Computed change in volume per atom and distance to the site's neighbours of point defects in crystals that contain vanadium

The data set covers 19 point defects in crystals that contain vanadium. For each crystal it gives change in volume per atom and distance to the site's neighbours, calculated with PBEsol using Quantum ESPRESSO 7.5.

| crystal | crystal structure | defect | change in volume (%) | mean distance to neighbours (Å) |
|---|---|---|---|---|
| Zr2V3Fe | R-3m | 12.5% Sc | -0.22 | 2.9995 |
| VB2 | P6/mmm | 25% W | 3.64 | 2.3214 |
| VAlC2 | P6_3mc | Pb-doped, cell of 32 atoms | 2.67 | 2.2078 |
| Mg2V2O7 | P-1 | 3.57% As | 1.16 | 1.7845 |
| LiVO3 | R-3 | 25% Pb | 13.87 | 2.4864 |
| V | bcc | Ag-doped, cell of 54 atoms | 0.71 | 2.6818 |
| VWC2 | Pmm2 | 25% Cr | -1.19 | 2.0978 |
| LiVO2 | P4/mmm | Mg-doped, cell of 32 atoms | 2.31 | 2.0198 |
| Ta2V2CrN5 | P3m1 | 6.67% C | 0.38 | 2.1326 |
| Ta2VN3 | P-6 | 25% Hf | 1.72 | 2.1739 |
| TiVCN | R3m | Hf-doped, cell of 28 atoms | 2.00 | 2.1689 |
| VCr | CsCl type | Ni-doped, cell of 32 atoms | -0.14 | 2.5128 |
| VO | rock salt | Mo-doped, cell of 32 atoms | 1.13 | 2.1391 |
| Hf3VN4 | R-3m | 16.7% Zr | 0.41 | 2.2491 |
| Ti2VN3 | I4/mmm | Co-doped, cell of 30 atoms | -0.02 | 2.0875 |
| Hf2Ti2VN5 | I4mm | 20% C | 1.46 | 2.1812 |
| TaVWN3 | P-6 | 16.7% Nb | 0.01 | 2.1341 |
| Li2HfVO4 | P4/mmm | 25% Ag | 5.67 | 2.2898 |
| V3Si | Pm-3n | Hf-doped, cell of 32 atoms | 2.08 | 2.7828 |

The distances to the site's neighbours and the changes in volume per atom in this table are not clearly related. LiVO3 with 25% Pb and Ni-doped VCr are close in distance to the site's neighbours (2.4864 Å and 2.5128 Å). They are far apart in change in volume per atom (13.87 % and -0.14 %). The distance to the site's neighbours ranges from 1.7845 Å for Mg2V2O7 with 3.57% As to 2.9995 Å for Zr2V3Fe with 12.5% Sc.